# Band gaps for a set of crystals of space group Cm that contain phosphorus

Below are 8 crystals of space group Cm that contain phosphorus with their band gaps. The values come from r2SCAN+rVV10 calculations run in VASP. The crystal structures were relaxed beforehand with rev-vdW-DF2. No calculation lies behind the mean atomic mass. It follows directly from the formula.

| crystal | band gap (eV) | mean atomic mass (u) |
|---|---|---|
| InB3P2N2 | 0.000 | 30 |
| B6PN5 | 0.000 | 14 |
| AlGa3Sb2P2 | 0.000 | 68 |
| AlB5P2N4 | 0.720 | 17 |
| Mn2As3P2BrCl2 | 0.000 | 55 |
| Ti2Tl2AsPSe10 | 0.736 | 88 |
| AlB3P2N2 | 0.974 | 19 |
| GaB3P2N2 | 0.643 | 24 |

Knowing the band gap of a crystal here says little about its mean atomic mass.

These are calculated crystals, and the calculations do not show that all of them can be made. Some have never existed outside of paper.